### Calculated elastic constant C11, formation energy and Debye temperature for crystals that contain platinum

For each of 9 crystals that contain platinum, the table gives the elastic constant C11, formation energy and Debye temperature as calculated with PET-OMat-S+D3(BJ) in UPET.

| crystal | structure | C11 (GPa) | formation energy (eV/atom) | elastic Debye temperature (K) |
|---|---|---|---|---|
| CsPt2Te3 | R-3m | 65.97 | -0.5384 | 135.2 |
| TiPtGe | half-Heusler | 198.11 | -0.8549 | 286.3 |
| Ti2GaPt2Sb | I-42d | 204.32 | -0.8090 | 297.9 |
| ZrPtGe | half-Heusler | 226.98 | -0.9956 | 305.1 |
| HfPtGe | half-Heusler | 227.17 | -0.9545 | 268.9 |
| Hf2InPt2Sb | I-42d | 227.36 | -0.8804 | 275.9 |
| ZrPtSi | half-Heusler | 234.37 | -1.0190 | 333.1 |
| TiPtSi | half-Heusler | 242.64 | -0.9401 | 373.4 |
| HfPtSi | half-Heusler | 247.61 | -0.9996 | 308.9 |

Values of formation energy range from -1.0190 eV/atom for ZrPtSi to -0.5384 eV/atom for CsPt2Te3. As a tendency, a higher formation energy goes with a lower elastic constant C11. Compare Hf2InPt2Sb with ZrPtGe: the formation energy is -0.8804 eV/atom against -0.9956 eV/atom, so higher for Hf2InPt2Sb, while the elastic constant C11 of Hf2InPt2Sb is higher, 227.36 GPa against 226.98 GPa. Moving one element down its group gives TiPtSi -0.9401 eV/atom, ZrPtSi -1.0190 eV/atom, HfPtSi -0.9996 eV/atom, and the formation energy does not change in one direction.